### Crystals of three elements compared by density and mean nearest-neighbour distance

This entry covers 19 crystals of three elements. Their density and mean nearest-neighbour distance come from r2SCAN+rVV10 calculations run in VASP.

```
crystal                density (g/cm³)  mean nearest-neighbour distance (Å)
GeSn3Se4 (Pm-3m)                   6.0                               2.9457
CePdSn (half-Heusler)              8.2                               2.8835
MgCdTe2 (P-4m2)                    4.8                               2.7950
ZrTiAl6 (P4/nmm)                   3.8                               2.7735
In2SbAs (P-4m2)                    5.6                               2.7039
Sn2Se3S (Cm)                       5.5                               2.6528
InAgSe2 (P-4m2)                    5.7                               2.6146
TaTeS (R3m)                        8.1                               2.5808
Ti2WSe6 (C2/m)                     6.5                               2.5381
WTeS (P3m1)                        8.8                               2.5259
GeSnS4 (P-3m1)                     4.1                               2.4932
Ru4Si3Sn (R3)                      8.9                               2.4372
W2SeS3 (P3m1)                      8.0                               2.4270
AlBSb2 (P-6m2)                     3.9                               2.3901
HfRh3B (Pm-3m)                    12.1                               2.2144
YGaO3 (Pnma)                       6.3                               2.0294
Ge3Sn3N8 (R3)                      6.2                               1.8896
CrTeO6 (P4mm)                      4.5                               1.7652
ScB2N3 (Cmcm)                      3.3                               1.5665
```

No clear link between the mean nearest-neighbour distance and the density shows up in these results. Take WTeS and GeSnS4: their mean nearest-neighbour distance hardly differs (2.5259 Å versus 2.4932 Å), yet their density is 8.8 g/cm³ and 4.1 g/cm³.